The table below lists the heat capacity at 300 K and maximum zone-centre phonon frequency without LO shift of 13 crystals with the half-Heusler structure, all calculated at the PBEsol level with VASP.

```
crystal,isobaric heat capacity at 300 K (J/(K·mol of atoms)),"max. phonon at Γ, no LO shift (cm⁻¹)"
HfPdSn,24.18,193
ZrCoAs,23.18,258
MgCuSb,24.32,217
TiRhSb,23.42,234
ZrNiSn,23.67,231
ScPtSb,23.90,229
TiCoSb,22.99,264
TiNiSb,24.49,227
ScNiBi,23.95,224
MgAgAs,24.67,206
RuMoSi,22.42,315
TiNiSn,23.27,254
VRuSi,23.70,292
```

Taken as a whole, the table shows the maximum zone-centre phonon frequency without LO shift decreasing as the heat capacity at 300 K increases, albeit not in every case. Compare VRuSi with TiNiSn: the heat capacity at 300 K is higher for VRuSi (23.70 J/(K·mol of atoms), against 23.27 J/(K·mol of atoms)), whereas the maximum zone-centre phonon frequency without LO shift is higher (292 cm⁻¹, against 254 cm⁻¹). The heat capacity at 300 K is highest for MgAgAs, with 24.67 J/(K·mol of atoms), and lowest for RuMoSi, with 22.42 J/(K·mol of atoms). Although the heat capacity at 300 K of ZrNiSn, 23.67 J/(K·mol of atoms), is close to that of VRuSi, 23.70 J/(K·mol of atoms), their maximum zone-centre phonon frequencies without LO shift differ markedly, at 231 cm⁻¹ and 292 cm⁻¹.